The layer spacing and work function of sheets that contain tantalum, as calculated

The following table holds calculated values of the layer spacing and work function for 17 sheets that contain tantalum. The calculations were done with PBE+D3(BJ) in GPAW.

| crystal | layer spacing (Å) | work function (eV) |
|---|---|---|
| TaNbO4 | 4.93 | 6.879 |
| Ta2WS6 | 5.95 | 5.933 |
| TaSnS4 | 5.67 | 5.567 |
| TaBiSe2S2 | 6.10 | 5.546 |
| Ta2NiS5 | 6.04 | 5.501 |
| Ta2PdS6 | 5.74 | 5.479 |
| TaSnSe2S2 | 5.84 | 5.428 |
| TaSnSe4 | 5.95 | 5.343 |
| TaWSe4 | 6.32 | 5.332 |
| Ta2ZnS4 | 12.04 | 5.293 |
| TiTaSe2S2 | 5.91 | 5.099 |
| TaNb2Se6 | 6.13 | 5.093 |
| TaAlTe4 | 6.52 | 4.959 |
| TaSeS | 6.15 | 4.889 |
| TaWTe4 | 6.73 | 4.887 |
| Zr3TaTe8 | 6.57 | 4.712 |
| HfTaTe2S2 | 6.41 | 4.655 |

The work function ranges from 4.655 eV for HfTaTe2S2 to 6.879 eV for TaNbO4. The layer spacing and the work function broadly run in opposite directions: the crystals with a larger layer spacing mostly have a smaller work function.

Against this tendency, TaBiSe2S2 has a larger layer spacing than TiTaSe2S2 (6.10 Å against 5.91 Å) and still a larger work function (5.546 eV against 5.099 eV). The mean work function is 4.803 eV among the 4 crystals that contain tellurium and 5.491 eV among the others.